Below are the densities of states near the Fermi level of 11 crystals that contain silicon. They were calculated, not measured. The method was rev-vdW-DF2, and the program was CP2K 2026.2. The crystal structures had been relaxed with PBEsol before these calculations. Unlike the other columns, the mean atomic mass is fixed by the formula.

| crystal | structure | DOS within 0.2 eV of the Fermi level (states/eV per atom) | mean atomic mass (u) |
|---|---|---|---|
| Pd2SiGe | Pmc2_1 | 0.24 | 78.39 |
| W2MoSi4Ge2 | Cm | 0.13 | 80.14 |
| TiMoSi4 | F222 | 0.35 | 42.69 |
| HfSiSnC | Pmm2 | 0.69 | 84.32 |
| WSiGe | I4mm | 0.17 | 94.85 |
| ZrCuSi2 | P4/nmm | 0.43 | 52.73 |
| Si4GeC | Imm2 | 0.06 | 32.83 |
| GaSiN2 | P6_3/mmc | 0.41 | 31.46 |
| WSiC2 | R3m | 0.39 | 58.99 |
| Co3Pd2Si3Ge2 | Cmmm | 0.54 | 61.92 |
| ZrMoSi4 | F222 | 0.33 | 49.92 |

The mean atomic masses and the densities of states near the Fermi level of these crystals appear unrelated.